In the following table, 11 crystals of space group I-4m2 are compared by their volume per atom and band gap. These values come from calculations with TPSS in VASP 6.6.1.

| crystal | volume per atom (Å³) | band gap (eV) |
|---|---|---|
| VSi2BiO8 | 11.1 | 0.0 |
| In3SbP2 | 29.3 | 0.0 |
| LaTaCd2N4 | 14.4 | 0.0 |
| Ge3SnPb2 | 31.9 | 0.0 |
| Si5Ge | 20.7 | 0.6 |
| Al2InSb3 | 31.7 | 0.9 |
| NbSi2BiO8 | 11.8 | 1.0 |
| HgPb4S5 | 34.6 | 1.1 |
| MnSe | 24.6 | 1.5 |
| Al2InP3 | 22.4 | 1.6 |
| Al2Ga3N5 | 11.2 | 2.4 |

For the crystals that contain aluminium, 3 in total, the mean band gap is 1.6 eV. For the rest it is 0.5 eV. In this table, there is no clear relation between the band gap and the volume per atom.